# Comparison of crystals that contain zinc by minimum optical phonon frequency, elastic constant C11, formation energy and transverse speed of sound

For 9 crystals that contain zinc, the minimum optical phonon frequency, elastic constant C11, formation energy and transverse speed of sound given below were calculated with PET-MAD-S 1.6 in UPET.

\begin{tabular}{lrrrrr}
\hline
crystal & structure & min. optical phonon at Γ (cm⁻¹) & C11 (GPa) & formation energy (eV/atom) & transverse speed of sound (km/s) \\
\hline
Mg3ZnTe3Se & R3m & 26 & 66.02 & -1.031 & 1.92 \\
MgZn3Se4 & I-42m & 77 & 79.42 & -1.012 & 2.36 \\
MgZn2Cd3S6 & P3m1 & 28 & 88.22 & -1.008 & 2.21 \\
Zn2GaPN4 & I-4 & 176 & 282.17 & -0.634 & 4.37 \\
LiZnPSe4 & I-4 & 58 & 46.22 & -0.627 & 1.97 \\
Zn3HgTe2Se2 & P3m1 & 25 & 75.22 & -0.553 & 1.86 \\
ZnHgTeS & R3m & 33 & 81.89 & -0.463 & 1.72 \\
ZnBeSn2As4 & I-4 & 80 & 94.55 & -0.256 & 2.65 \\
SrZnSi3 & I4mm & 96 & 91.46 & -0.180 & 2.60 \\
\hline
\end{tabular}

Among these crystals, the transverse speed of sound is highest for Zn2GaPN4 (4.37 km/s) and lowest for ZnHgTeS (1.72 km/s). Crystals with a higher transverse speed of sound tend to have a higher minimum optical phonon frequency as well. The trend does not hold for Mg3ZnTe3Se relative to ZnHgTeS. The transverse speed of sound is higher for Mg3ZnTe3Se (1.92 km/s) than for ZnHgTeS (1.72 km/s), while the minimum optical phonon frequency is lower for Mg3ZnTe3Se (26 cm⁻¹) than for ZnHgTeS (33 cm⁻¹). The 3 crystals that contain tellurium have a mean transverse speed of sound of 1.83 km/s, the others one of 2.69 km/s.